For this exercise I calculated the surface energy and density of states near the Fermi level of 10 films that contain tantalum with PBEsol, running VASP, and collected the results in the table below.

| crystal | crystal structure | film | surface energy (J/m²) | DOS within 0.2 eV of the Fermi level (states/eV per atom) |
|---|---|---|---|---|
| TaSiC2(11-20) | P6_3mc | 4.8 Å | 2.006 | 0.306 |
| TaNbCN(11-20) | R3m | 9.4 Å | 2.957 | 0.453 |
| HfTaN2(11-20) | P-6m2 | 9.0 Å | 2.720 | 0.475 |
| TaMoC2(11-20) | P-6m2 | 8.9 Å | 3.295 | 0.549 |
| TiTaWC3(11-20) | P3m1 | 4.6 Å | 3.525 | 0.591 |
| Ta2W3(010) | Fmmm | 9.1 Å | 3.128 | 0.707 |
| Ta5NbN6(10-10) | P-62m | 4.5 Å | 3.627 | 0.913 |
| TaAl2Pt(010) | Pmc2_1 | 5.7 Å | 2.440 | 1.077 |
| Ta2WMo(010) | Immm | 4.6 Å | 2.929 | 1.244 |
| Zr2Ta3(0001) | R-3m | 4.9 Å | 2.003 | 1.898 |

The surface energy and density of states near the Fermi level columns show no clear relation to each other. No crystal in the table has a density of states near the Fermi level above that of Zr2Ta3(0001) (1.898 states/eV per atom) or below that of TaSiC2(11-20) (0.306 states/eV per atom).

TaNbCN(11-20) and Ta2WMo(010) have nearly the same surface energy (2.957 J/m² and 2.929 J/m²) but clearly different densities of states near the Fermi level (0.453 states/eV per atom and 1.244 states/eV per atom). Among the 4 crystals that contain carbon, the density of states near the Fermi level averages 0.475 states/eV per atom. The remaining crystals average 1.052 states/eV per atom.